**Computed minimum optical phonon frequency, longitudinal speed of sound and elastic constant C13 in crystals of space group P4/nmm**

For 16 crystals of space group P4/nmm I calculated the minimum optical phonon frequency, longitudinal speed of sound and elastic constant C13 with PET-OMat-S, using UPET. The results are in the table.

| crystal | min. optical phonon at Γ (cm⁻¹) | longitudinal speed of sound (km/s) | C13 (GPa) |
|---|---|---|---|
| NbSiP | 142.65 | 7.608 | 86.0 |
| SmBiTe | 40.55 | 3.162 | 22.3 |
| NiIrAs | 69.84 | 4.532 | 169.4 |
| TiNbCu | 89.21 | 5.035 | 100.3 |
| LiBeBi | 22.61 | 2.933 | 19.1 |
| Ag2AuPdSn2 | 16.19 | 3.105 | 66.3 |
| NaScInHg | 38.46 | 3.280 | 39.6 |
| CaClF | 123.63 | 5.219 | 39.5 |
| ZrCuPb2 | 22.50 | 2.972 | 59.0 |
| TaNi | 136.11 | 4.653 | 138.7 |
| SmCoPF | 86.70 | 5.559 | 97.4 |
| HfNbN | 116.80 | 5.558 | 148.8 |
| Nb2Cu3 | 49.11 | 4.843 | 132.5 |
| NbSiBi | 86.18 | 4.793 | 69.9 |
| ZrAl2Cu | 120.03 | 5.661 | 70.2 |
| LiAlGe | 72.57 | 4.543 | 17.9 |

There was a general tendency for a higher minimum optical phonon frequency to go with a higher longitudinal speed of sound. This did not hold for TaNi compared with SmCoPF. With a higher minimum optical phonon frequency of 136.11 cm⁻¹ against 86.70 cm⁻¹, TaNi still had a lower longitudinal speed of sound, 4.653 km/s against 5.559 km/s. In terms of minimum optical phonon frequency, NbSiP was at the top with 142.65 cm⁻¹ and Ag2AuPdSn2 at the bottom with 16.19 cm⁻¹.